### Calculated formation energy and band gap on the k-point mesh for crystals that contain zinc

None of the values in this table are measured. The formation energy and band gap on the k-point mesh of these 20 crystals that contain zinc come from PBE+U calculations carried out in VASP. Gaps under 0.1 eV are given as zero.

| crystal | structure | formation energy (eV/atom) | gap on the k-point mesh (eV) |
|---|---|---|---|
| GdMg4Zn2Al6 | Immm | −0.043 | 0.0 |
| EuZn2In2Pd | Cmcm | −0.392 | 0.0 |
| Eu2Zn2As3 | C2/m | −0.800 | 0.0 |
| Zn3CdNi8O16 | P-4m2 | −1.201 | 0.0 |
| Rb2Zn2Co4O7 | P4_2/mnm | −1.429 | 1.4 |
| Na2Zn4Ni2O7 | P4_2/mnm | −1.508 | 1.0 |
| V2Zn2Hg2O9 | P-3c1 | −1.590 | 0.5 |
| ZnFe4NiO8 | Imm2 | −1.640 | 2.2 |
| K2Zn2Cr2O7 | Pnn2 | −1.878 | 1.7 |
| VZn4InO7 | P6_3/mmc | −1.915 | 0.1 |
| Mn3Zn2SbO8 | P6_3mc | −1.932 | 0.0 |
| Zn2Cr3CoO8 | C2/m | −2.072 | 2.0 |
| MnZnCrO4 | C2/c | −2.117 | 1.2 |
| Zn4CrAlO7 | P6_3/mmc | −2.195 | 1.8 |
| Nb2Zn2Co2O9 | P-3c1 | −2.223 | 2.1 |
| LiVZnO4 | P4_122 | −2.240 | 2.0 |
| MnZn3Cr8O16 | C222 | −2.285 | 2.7 |
| V8Zn3CoO16 | P1 | −2.331 | 1.7 |
| Cs2MnZnF6 | P4/mmm | −2.876 | 3.7 |
| Li2ZnCrF7 | Ima2 | −2.965 | 3.8 |

A larger band gap on the k-point mesh usually goes with a lower formation energy in this table. This is a tendency, and it has exceptions. A counterexample is Rb2Zn2Co4O7, which has a larger band gap on the k-point mesh than Mn3Zn2SbO8 (1.4 eV against 0.0 eV) and still a formation energy that is higher (−1.429 eV/atom against −1.932 eV/atom). If we sort the table by formation energy, GdMg4Zn2Al6 comes out on top with −0.043 eV/atom and Li2ZnCrF7 at the bottom with −2.965 eV/atom.